For 8 sheets that contain iodine, the minimum direct gap, mean nearest-neighbour distance and layer spacing were obtained from r2SCAN+D3(BJ) calculations in VASP and are collected in the following table.

```
crystal                                form  minimum direct gap (eV)  mean nearest-neighbour distance (Å)  layer spacing (Å)
Tl2Pt4Bi3I3                        2 layers                    0.980                                2.754               6.10
HgI2                               5 layers                    1.604                                2.827               6.31
BiSbI6                             3 layers                    2.299                                3.041               6.98
SbAsI6                             2 layers                    2.288                                2.857               6.87
Ag2IBr               turned 180°, I over Br                    1.639                                2.775               7.88
NbI2O                              2 layers                    1.148                                2.333               7.45
PbI2         turned 180°, I over a deeper I                    2.903                                3.244               7.11
MgI2                               3 layers                    4.640                                2.919               6.91
```

Crystals with a larger minimum direct gap tend to have a larger mean nearest-neighbour distance as well. A deviation is observed for Ag2IBr compared with HgI2. Its minimum direct gap is larger (1.639 eV against 1.604 eV), but its mean nearest-neighbour distance (2.775 Å) is smaller than that of HgI2 (2.827 Å).